Crystals of three elements: calculated elastic constant C33, density and mean nearest-neighbour distance

Calculations with PET-MAD-S 1.6 in UPET 0.3.1 have given us the elastic constant C33, density and mean nearest-neighbour distance of 17 crystals of three elements, which are set out in the table below.

| crystal | structure | C33 (GPa) | density (g/cm³) | mean nearest-neighbour distance (Å) |
|---|---|---|---|---|
| Ag2BrF | P4/mmm | 111.81 | 6.58 | 2.6051 |
| CsLuF4 | R-3m | 112.05 | 6.00 | 2.3159 |
| Sb3Se2S | P-3m1 | 48.45 | 6.14 | 2.9176 |
| CuScO2 | P6_3/mmc | 411.34 | 4.59 | 1.8958 |
| Pb4TeSe3 | R3m | 31.40 | 7.78 | 3.0049 |
| Cd2AsCl | P3m1 | 31.09 | 4.74 | 2.6057 |
| TaW2N3 | P-6m2 | 583.46 | 15.80 | 2.1889 |
| ScGaSb2 | R-3m | 99.48 | 5.97 | 2.8997 |
| LiVS3 | R3c | 73.24 | 2.89 | 2.2151 |
| K2Na3I5 | I4/mmm | 36.54 | 3.44 | 3.2173 |
| Ag3Au2Pd3 | P4mm | 155.53 | 13.05 | 2.8234 |
| Ta4NbC5 | P-6m2 | 522.95 | 12.55 | 2.2676 |
| Rb5CuSe3 | P-62m | 22.87 | 3.35 | 2.9787 |
| ZnPb3S4 | R-3m | 105.19 | 7.12 | 2.8384 |
| Ta3VO10 | P-4 | 139.24 | 6.71 | 1.7919 |
| Cu2TeS | I-42d | 91.05 | 5.73 | 2.3130 |
| Ti4CN2 | I-4m2 | 418.93 | 5.00 | 2.0819 |

In most cases, the crystals whose mean nearest-neighbour distance is larger are those whose elastic constant C33 is lower. Against this trend, Ag3Au2Pd3 combines a larger mean nearest-neighbour distance than LiVS3 (2.8234 Å versus 2.2151 Å) with an elastic constant C33 that is higher (155.53 GPa versus 73.24 GPa).

Taking the mean elastic constant C33 separately, we obtain 415.22 GPa for the 3 crystals that contain tantalum and 124.93 GPa for all others. The elastic constant C33 ranges from 22.87 GPa for Rb5CuSe3 up to 583.46 GPa for TaW2N3.